This table lists 12 crystals that contain lithium. For each one it gives the formation energy, minimum optical phonon frequency, mean nearest-neighbour distance and maximum zone-centre phonon frequency without LO shift. All values were calculated with SevenNet-l3i5+D3(BJ) in SevenNet 0.13.0.

```
crystal	structure	formation energy (eV/atom)	min. optical phonon at Γ (cm⁻¹)	mean nearest-neighbour distance (Å)	max. phonon at Γ, no LO shift (cm⁻¹)
Li3AgBr4	R-3m	-1.422	36	2.7278	331.08
LiBiCl4	C2/m	-1.370	61	2.6261	275.31
NaLiTa2Se6	R32	-0.712	-100	2.5515	297.81
LiBiO2	R-3m	-1.420	-95	2.3510	456.79
LiCd5O3F5	R3m	-1.767	43	2.1547	574.41
KLiNbSbO6	R3	-2.048	100	2.0604	842.81
Li2MgSb2O7	I4/mmm	-1.740	-196	2.0211	835.68
KLiTaNbO6	R3	-2.567	124	2.0060	769.87
Li2TaNbO6	C2	-2.564	35	2.0034	742.60
NaLiAl2O4	C2/m	-2.725	206	1.9858	686.56
Li2BiF5	I4/m	-2.706	-64	1.9596	683.65
LiN3	R-3m	-0.270	130	1.4439	2270.36
```

- Now compare the maximum zone-centre phonon frequency without LO shift with the mean nearest-neighbour distance. A higher maximum zone-centre phonon frequency without LO shift mostly comes with a smaller mean nearest-neighbour distance.
- Here's an exception. The maximum zone-centre phonon frequency without LO shift of KLiNbSbO6, 842.81 cm⁻¹, is higher than the 683.65 cm⁻¹ of Li2BiF5. Even so, the mean nearest-neighbour distance of KLiNbSbO6 is larger: 2.0604 Å, where Li2BiF5 has 1.9596 Å.
- Which crystal has the highest maximum zone-centre phonon frequency without LO shift? That's LiN3, at 2270.36 cm⁻¹. The lowest belongs to LiBiCl4, at 275.31 cm⁻¹.

Let's read the phonon table. Any frequency below zero is an imaginary frequency. When one shows up, this form of the structure is not stable.